**Calculated density, minimum optical phonon frequency and maximum zone-centre phonon frequency without LO shift of crystals of space group Amm2**

The table below lists the density, minimum optical phonon frequency and maximum zone-centre phonon frequency without LO shift of 16 crystals of space group Amm2. I calculated all values with PBEsol in the unnamed plane-wave code.

| crystal | density (g/cm³) | min. optical phonon at Γ (cm⁻¹) | max. phonon at Γ, no LO shift (cm⁻¹) |
|---|---|---|---|
| TiNbAl4 | 4.4 | 193.40 | 372.72 |
| Al3InN4 | 4.5 | 129.69 | 733.99 |
| Ti3SiN2 | 4.2 | 122.06 | 687.83 |
| MoSiO5 | 4.3 | 114.71 | 896.96 |
| Si7Ge | 2.7 | 84.89 | 499.74 |
| RuWO5 | 6.8 | 64.13 | 901.97 |
| Ga3AlAs4 | 4.9 | 57.44 | 361.81 |
| Ca2ZrGeO6 | 4.4 | 56.73 | 813.20 |
| Si7Sn | 3.0 | 56.64 | 485.90 |
| ScTaPb2O6 | 9.0 | 44.37 | 741.56 |
| Ag5BiS4Cl2 | 5.8 | 28.68 | 296.84 |
| Al2In2BiAs3 | 5.4 | 15.39 | 334.12 |
| ZrW2MoN2 | 12.4 | −30.49 | 734.41 |
| BaSn2PbO6 | 8.1 | −34.91 | 690.41 |
| BaSrTi2O6 | 5.7 | −47.09 | 717.96 |
| ZrTiPb2O6 | 8.0 | −48.90 | 787.80 |

No crystal in the table has a density above that of ZrW2MoN2 (12.4 g/cm³) or below that of Si7Ge (2.7 g/cm³). I see a tendency for density and minimum optical phonon frequency to move in opposite directions, with some exceptions.

Not every pair fits. The minimum optical phonon frequency of Al3InN4 is higher than that of Si7Sn (129.69 cm⁻¹ against 56.64 cm⁻¹), although the density of Al3InN4 is higher (4.5 g/cm³ against 3.0 g/cm³). The same happens with ScTaPb2O6 and BaSrTi2O6. Although the density of ScTaPb2O6 is higher than that of BaSrTi2O6 (9.0 g/cm³ and 5.7 g/cm³), the minimum optical phonon frequency of ScTaPb2O6 is higher: 44.37 cm⁻¹ compared with −47.09 cm⁻¹. Among the 3 crystals that contain lead, the density averages 8.4 g/cm³. The remaining crystals average 5.3 g/cm³.

Imaginary phonon frequencies appear in the table as negative values. Whenever one turns up, we can conclude that the structure is not stable in this form. Whether all of these crystals can be made is not something these calculations show. Some of them exist only on paper.